# Point defects in crystals that contain silicon compared by defect formation energy, outward shift of the neighbours and maximum shift of a host atom

The defect formation energy, outward shift of the neighbours and maximum shift of a host atom of 7 point defects in crystals that contain silicon were calculated with UPET at the PET-OMat-S level and are collected in the table.

```
crystal,crystal structure,defect,defect formation energy (eV),mean outward shift of neighbours (Å),max. shift of a host atom (Å)
Nb3WSi8,Immm,"Nb vacancy (site 2 of 2), cell of 35 atoms",4.7,0.01,0.1
CeFeSi,P4/nmm,"Ce-on-Fe antisite, cell of 24 atoms",3.2,0.36,0.4
Sr2Si,Pnma,"Sr vacancy (3-fold site), cell of 23 atoms",1.9,0.21,0.3
HfTaSi2,R-3m,"Si vacancy, cell of 27 atoms",1.9,-0.01,0.1
Si4Ge3C,P-43m,"C vacancy, cell of 63 atoms",1.5,-0.19,0.2
Si2GeC,Pm,"C vacancy (site 2 of 3), cell of 23 atoms",0.3,-0.21,1.2
SiGe11,P3m1,"Si-on-Ge antisite (site 7 of 11), cell of 36 atoms",0.0,-0.04,0.0
```

The defect formation energy ranges from 0.0 eV for the Si-on-Ge antisite in SiGe11 to 4.7 eV for the Nb vacancy in Nb3WSi8. The defect formation energy generally follows the outward shift of the neighbours: where one is larger, the other is usually higher. One exception is the Ce-on-Fe antisite in CeFeSi, whose outward shift of the neighbours of 0.36 Å is larger than the 0.01 Å of the Nb vacancy in Nb3WSi8, whilst its defect formation energy, 3.2 eV, is lower than 4.7 eV. The 3 crystals that contain germanium have a mean defect formation energy of 0.6 eV, against 2.9 eV for the rest.